## Comparing band gap, electron affinity and ionisation energy across films that contain oxygen

This table covers 9 films that contain oxygen. For each one it gives the band gap, electron affinity and ionisation energy. We calculated these with HSE06, using VASP. Before these calculations, the structures had been relaxed with a different method, LDA.

| crystal | crystal structure | film | band gap (eV) | electron affinity (eV) | ionisation energy (eV) |
|---|---|---|---|---|---|
| TiO2(010) | Pnma | 7.4 Å | 4.976 | 3.805 | 8.781 |
| ScInCu2O4(010) | C2/m | 4.8 Å | 1.815 | 3.098 | 4.912 |
| Hf3Sn2O10(100) | – | 9 Å, Sn at the surface | 1.897 | 4.484 | 6.381 |
| GeO2(0001) | P3_121 | 7.5 Å | 4.656 | 4.838 | 9.494 |
| HfO2(100) | – | 9 Å, Hf at the surface | 4.605 | 1.422 | 6.027 |
| BaSrCuBrO2(11-20) | R3m | 8.2 Å | 2.877 | 1.290 | 4.167 |
| CeO2(100) | I4_1/amd | 8.5 Å | 3.497 | 2.619 | 6.115 |
| BaBiClO2(100) | Cmcm | 8.7 Å | 2.490 | 2.790 | 5.280 |
| CdO(110) | zinc blende | 7.1 Å | 1.741 | 4.832 | 6.573 |

Of all the crystals, GeO2(0001) has the highest ionisation energy (9.494 eV). BaSrCuBrO2(11-20) has the lowest ionisation energy (4.167 eV). The electron affinity and the ionisation energy tend to rise together. A crystal with a larger electron affinity usually has a higher ionisation energy too. Compare ScInCu2O4(010) with HfO2(100). The electron affinity is larger for ScInCu2O4(010) (3.098 eV) than for HfO2(100) (1.422 eV). But the ionisation energy of ScInCu2O4(010) (4.912 eV) is lower than that of HfO2(100) (6.027 eV). Compare GeO2(0001) and CdO(110). Their electron affinity is nearly equal, at 4.838 eV and 4.832 eV. Their ionisation energy differs clearly, at 9.494 eV and 6.573 eV.